**Lattice parameter a and minimum direct gap computed for crystals of space group P-4m2**

The table lists the lattice parameter a and minimum direct gap of 9 crystals of space group P-4m2, as calculated with SCAN in GPAW.

| crystal | a (Å) | minimum direct gap (eV) |
|---|---|---|
| ScAlN2 | 3.26 | 3.35 |
| GaAlN2 | 3.15 | 3.31 |
| LaNbO4 | 3.61 | 2.55 |
| CdZnS2 | 3.94 | 1.88 |
| RbTiCuN2 | 3.58 | 1.43 |
| GaAlAs2 | 4.02 | 1.43 |
| Si3Ge | 3.88 | 0.87 |
| Cd2TeSe | 4.47 | 0.81 |
| GaAlSb2 | 4.34 | 0.68 |

The lattice parameter a ranges from 3.15 Å for GaAlN2 to 4.47 Å for Cd2TeSe. Crystals with a larger lattice parameter a tend to have a smaller minimum direct gap.

This does not hold for CdZnS2 and RbTiCuN2. The lattice parameter a of CdZnS2 is larger, 3.94 Å against 3.58 Å, while its minimum direct gap is larger, 1.88 eV against 1.43 eV. A similar lattice parameter a does not imply a similar minimum direct gap: LaNbO4 and RbTiCuN2 have 3.61 Å and 3.58 Å but 2.55 eV and 1.43 eV.